**Calculated maximum gap near the Fermi level, distance to the site's neighbours and change in volume per atom for bismuth-doped crystals**

The table below lists the maximum gap near the Fermi level, distance to the site's neighbours and change in volume per atom of 11 bismuth-doped crystals, which I calculated with r2SCAN+D3(BJ) in the unnamed code.

```
crystal      crystal structure                      defect  max. gap near the Fermi level (eV)  mean distance to neighbours (Å)  change in volume (%)
Si3SnC4                  P-43m  Bi-doped, cell of 64 atoms                                 2.1                             2.15                   0.5
Zr3TiO8                  P-43m  Bi-doped, cell of 48 atoms                                 1.7                             2.09                   1.9
Ga2In2TeSe3                R3m  Bi-doped, cell of 32 atoms                                 0.3                             2.67                   1.4
Mo2Te3Se                  P3m1  Bi-doped, cell of 24 atoms                                 0.4                             2.81                   1.1
GeO2                    P3_121  Bi-doped, cell of 27 atoms                                 2.2                             2.10                   5.2
W2Mo2TeSe7                  Cm  Bi-doped, cell of 48 atoms                                 0.7                             2.88                   0.2
SiSe2                     Ibam  Bi-doped, cell of 48 atoms                                 2.0                             2.81                   2.5
Mg2SiGeN4                 P2_1  Bi-doped, cell of 32 atoms                                 1.2                             2.44                   4.1
Sb2Te2Se                  R-3m  Bi-doped, cell of 35 atoms                                 0.2                             3.04                   0.5
CuInS2                   I-42d  Bi-doped, cell of 32 atoms                                 0.4                             2.78                   3.9
GaS                       R-3m  Bi-doped, cell of 52 atoms                                 1.7                             2.63                   1.8
```

As a rule in this table, a larger maximum gap near the Fermi level goes together with a smaller distance to the site's neighbours. I note Bi-doped W2Mo2TeSe7 against Bi-doped Ga2In2TeSe3 as an exception: the maximum gap near the Fermi level is 0.7 eV vs. 0.3 eV, so the maximum gap near the Fermi level of Bi-doped W2Mo2TeSe7 is larger, while its distance to the site's neighbours, 2.88 Å, is larger than the 2.67 Å I get for Bi-doped Ga2In2TeSe3. Likewise, Bi-doped SiSe2 does not follow the trend when set against Bi-doped Mg2SiGeN4: with 2.0 eV its maximum gap near the Fermi level is larger than the 1.2 eV of Bi-doped Mg2SiGeN4, and still its distance to the site's neighbours is larger (2.81 Å vs. 2.44 Å). Among the entries, 4 crystals contain tellurium. Their mean maximum gap near the Fermi level is 0.4 eV, while the others average 1.6 eV. Bi-doped GeO2 has the largest maximum gap near the Fermi level in the table, 2.2 eV, and Bi-doped Sb2Te2Se has the smallest maximum gap near the Fermi level, 0.2 eV.